# Table of band gap, maximum zone-centre phonon frequency without LO shift and elastic constant C12 for crystals that contain bismuth

For 9 crystals that contain bismuth, the band gap, maximum zone-centre phonon frequency without LO shift and elastic constant C12 were calculated with optB88-vdW, using CP2K. The table collects the results. A calculated result does not mean that the crystal can be made. Some of these crystals are so far only on paper.

| crystal | structure | band gap (eV) | max. phonon at Γ, no LO shift (cm⁻¹) | C12 (GPa) |
|---|---|---|---|---|
| KZnBi | P4/nmm | 0.000 | 134.5 | 18.16 |
| SnBiSbTe4 | R3m | 0.353 | 151.0 | 16.97 |
| BiSbTe2Se | R3m | 0.157 | 162.1 | 18.41 |
| BiSbTeSe2 | R3m | 0.375 | 172.2 | 23.00 |
| BiSbBr6 | R3 | 2.345 | 172.8 | 10.23 |
| CsBiS2 | R-3m | 1.198 | 241.7 | 19.03 |
| AlGaBi2 | I-42d | 0.000 | 271.8 | 26.69 |
| AlGaBi2 | P3m1 | 0.000 | 272.0 | 25.63 |
| HgSiBiN | P3m1 | 0.000 | 779.4 | 39.58 |

The elastic constant C12 ranges from 10.23 GPa for BiSbBr6 to 39.58 GPa for HgSiBiN. Crystals with a higher maximum zone-centre phonon frequency without LO shift mostly have a higher elastic constant C12 as well. Compare BiSbBr6 with KZnBi: a higher maximum zone-centre phonon frequency without LO shift for BiSbBr6 (172.8 cm⁻¹ against 134.5 cm⁻¹) comes with a lower elastic constant C12 (10.23 GPa against 18.16 GPa). The 4 crystals that contain antimony have a mean elastic constant C12 of 17.15 GPa, the others one of 25.82 GPa. The maximum zone-centre phonon frequency without LO shift hardly separates BiSbTeSe2 from BiSbBr6 (172.2 cm⁻¹ against 172.8 cm⁻¹). Their elastic constants C12, 23.00 GPa and 10.23 GPa, differ clearly.